# Point defects in crystals that contain sulfur and their calculated gap between filled and empty levels and maximum shift of a host atom

The table below lists the gap between filled and empty levels and maximum shift of a host atom of 7 point defects in crystals that contain sulfur, which we calculate with PBE+D4 in CP2K.

| crystal | crystal structure | defect | gap between filled and empty levels (eV) | max. shift of a host atom (Å) |
|---|---|---|---|---|
| Cd5HgTe3S3 | Pm | Cd vacancy (site 2 of 5), cell of 23 atoms | 0.4 | 1.3 |
| Cd8Te6SeS | Pmm2 | Te vacancy (site 3 of 3), cell of 31 atoms | 1.2 | 0.9 |
| InSb3S6 | R3m | S vacancy (site 2 of 6), cell of 29 atoms | 0.1 | 0.2 |
| Cd4Te2SeS | R3m | S-on-Se antisite, cell of 32 atoms | 0.1 | 0.1 |
| Cd2TeS | R3m | Te interstitial, cell of 29 atoms | 0.4 | 2.8 |
| Cd2SeS | P4/mmm | S-on-Se antisite, cell of 32 atoms | 0.0 | 0.1 |
| RbLuS2 | R-3m | S interstitial, cell of 29 atoms | 2.3 | 1.0 |

The 3 crystals that contain selenium have a mean maximum shift of a host atom of 0.4 Å, the others a mean of 1.3 Å. The table shows a general tendency for the gap between filled and empty levels to increase along with the maximum shift of a host atom, although not in every case. The Te interstitial in Cd2TeS and the S interstitial in RbLuS2 go against this tendency: the Te interstitial in Cd2TeS has the larger maximum shift of a host atom (2.8 Å against 1.0 Å), yet its gap between filled and empty levels is smaller (0.4 eV against 2.3 eV).